### Net spin moment per atom and surface energy of films that contain fluorine

The table below lists the net spin moment per atom and surface energy of 7 films that contain fluorine, all calculated with PBE in VASP.

\begin{tabular}{lrrrr}
\hline
crystal & crystal structure & film & net moment per atom (μB) & surface energy (J/m²) \\
\hline
LiFeF4(100) & Cmmm & 9.7 Å & 0.8 & 1.31 \\
VF2(001) & rutile & 6.6 Å & 1.0 & 0.93 \\
VBiN2F2(010) & Cmmm & 3.8 Å & 0.2 & 0.24 \\
AlFeF5(100) & Immm & 7.2 Å & 0.6 & 0.54 \\
CoNiF4(010) & Cmmm & 13.3 Å & 0.8 & 0.48 \\
Rb2LiFeF6(11-20) & P-3m1 & 9.1 Å & 0.5 & 0.23 \\
NaMnF4(001) & P2\_1/c & 11.2 Å & 0.7 & 0.25 \\
\hline
\end{tabular}

Of all the crystals here, Rb2LiFeF6(11-20) has the lowest surface energy, 0.23 J/m², and LiFeF4(100) the highest, 1.31 J/m². On the whole, net spin moment per atom goes up with surface energy: where the surface energy is higher, the net spin moment per atom tends to be larger too. LiFeF4(100) and VF2(001) go against this. LiFeF4(100) has the higher surface energy of the two (1.31 J/m² against 0.93 J/m²), yet its net spin moment per atom is smaller: 0.8 μB against 1.0 μB.